**A table of density of states near the Fermi level and substitution energy for point defects in crystals that contain tungsten**

Calculations with PBE in GPAW 26.7.0 provide the density of states near the Fermi level and substitution energy of the 11 point defects in crystals that contain tungsten gathered in the table below.

```
crystal   crystal structure                             defect  DOS within 0.4 eV of the Fermi level (states/eV per atom)  substitution energy (eV)
Ti9WGe6                Amm2         Al-doped, cell of 32 atoms                                                        0.8                      0.93
CoWP                   Pnma         Zn-doped, cell of 24 atoms                                                        0.7                      2.66
TiWSi2                P-6m2         Mn-doped, cell of 36 atoms                                                        0.5                     -0.36
Ta2WMoN4              P-6m2         Pb-doped, cell of 32 atoms                                                        0.4                      6.47
WMoTe4                    –  In-doped, sheet, cell of 36 atoms                                                        0.3                      1.97
TiTaWC3                I4mm         Nb-doped, cell of 30 atoms                                                        0.3                      0.09
TaW3Si8              I4/mmm         Al-doped, cell of 24 atoms                                                        0.3                      0.26
Al10WMo                P312         Cd-doped, cell of 36 atoms                                                        0.2                      1.42
W4Si7Ge                Amm2         Ga-doped, cell of 24 atoms                                                        0.2                      0.45
W3Si5Ge                Imm2         As-doped, cell of 27 atoms                                                        0.2                      1.19
WSi2                 I4/mmm         Ge-doped, cell of 27 atoms                                                        0.1                      0.73
```

In this table the density of states near the Fermi level does not follow the substitution energy in any evident manner.